Here are 11 point defects in crystals that contain nitrogen, and for each one we've got the substitution energy, distance to the site's neighbours and change in volume per atom, computed with LDA using the unnamed plane-wave code.

```
crystal    crystal structure                      defect  substitution energy (eV)  mean distance to neighbours (Å)  change in volume (%)
Zr2NbMoN4               Pmm2  Pb-doped, cell of 32 atoms                      4.41                             2.46                 2.828
Y2ScAlN4                R-3m   O-doped, cell of 32 atoms                     -3.29                             2.31                -0.314
Hf4CN2                I4/mmm   O-doped, cell of 35 atoms                     -1.60                             2.29                -0.020
TaCr3CN3                P3m1   P-doped, cell of 32 atoms                      0.56                             2.27                 3.110
Ta2NbN3                  R32  Hf-doped, cell of 24 atoms                     -0.36                             2.23                 0.642
Nb2CN                   R-3m  Sb-doped, cell of 28 atoms                      5.84                             2.23                 1.761
Ta2W2CN3                Cmm2  Nb-doped, cell of 32 atoms                     -1.91                             2.20                 0.376
Ti6C5N                  C2/m   O-doped, cell of 36 atoms                     -4.58                             2.16                -0.248
MoN                 P6_3/mmc   W-doped, cell of 32 atoms                      0.17                             2.11                 0.144
Si3Ge3N8                Imm2  In-doped, cell of 28 atoms                      2.94                             2.02                 3.497
InN                 wurtzite  Si-doped, cell of 36 atoms                     -2.31                             1.79                -2.389
```

There's a general trend here: the larger the change in volume per atom, the higher the substitution energy, more or less. P-doped TaCr3CN3 and Sb-doped Nb2CN don't follow the trend. The change in volume per atom of P-doped TaCr3CN3 is 3.110 %, that of Sb-doped Nb2CN 1.761 %, yet P-doped TaCr3CN3 has the lower substitution energy: 0.56 eV against 5.84 eV. Compare O-doped Ti6C5N with Si-doped InN as well: O-doped Ti6C5N has a larger change in volume per atom, -0.248 % against -2.389 %, and still its substitution energy of -4.58 eV is lower than the -2.31 eV we get for Si-doped InN. These are neutral defects, and any atom added or removed is exchanged with its pure element.